The table below lists the Debye temperature, Poisson's ratio and elastic constant C12 of 14 crystals of space group R3 that contain oxygen, calculated with MACE-MPA-0+D3(BJ) in MACE. It should be borne in mind that calculations of this kind leave open whether each crystal can be made, as some exist only on paper.

| crystal | elastic Debye temperature (K) | Poisson's ratio | C12 (GPa) |
|---|---|---|---|
| Y3GaO6 | 457.4 | 0.329 | 139.6 |
| LaGaBi2O6 | 281.0 | 0.355 | 130.0 |
| LaGaB2O6 | 379.7 | 0.364 | 68.9 |
| Lu3GaO6 | 395.4 | 0.312 | 148.3 |
| ScBi3O6 | 235.0 | 0.381 | 123.3 |
| Zn4SiGeSn2O12 | 583.4 | 0.301 | 158.4 |
| TiZn2GeO6 | 467.8 | 0.363 | 153.5 |
| Mg2SiSnO6 | 674.9 | 0.264 | 129.5 |
| ScAlBi2O6 | 393.1 | 0.277 | 112.5 |
| GdAl2GaO6 | 567.8 | 0.302 | 163.1 |
| AlIn3O6 | 503.9 | 0.304 | 147.8 |
| TiPbBi2O6 | 179.3 | 0.413 | 129.8 |
| MgZnSi2O6 | 752.7 | 0.284 | 151.0 |
| CsCdAs3O6 | 151.2 | 0.362 | 17.5 |

GdAl2GaO6 tops the table for elastic constant C12 with 163.1 GPa, while CsCdAs3O6 comes last with 17.5 GPa. There is a broad tendency for a higher elastic constant C12 to go with a higher Debye temperature.

Compare Lu3GaO6 with Mg2SiSnO6: the former has the higher elastic constant C12, at 148.3 GPa against 129.5 GPa, but its Debye temperature of 395.4 K is lower than the 674.9 K of Mg2SiSnO6. Another such case is GdAl2GaO6. Its elastic constant C12 is higher than that of MgZnSi2O6 (163.1 GPa and 151.0 GPa respectively), yet its Debye temperature is lower (567.8 K as opposed to 752.7 K). Averaged over the 3 crystals that contain zinc, the elastic constant C12 is 154.3 GPa. The remaining crystals average 119.1 GPa.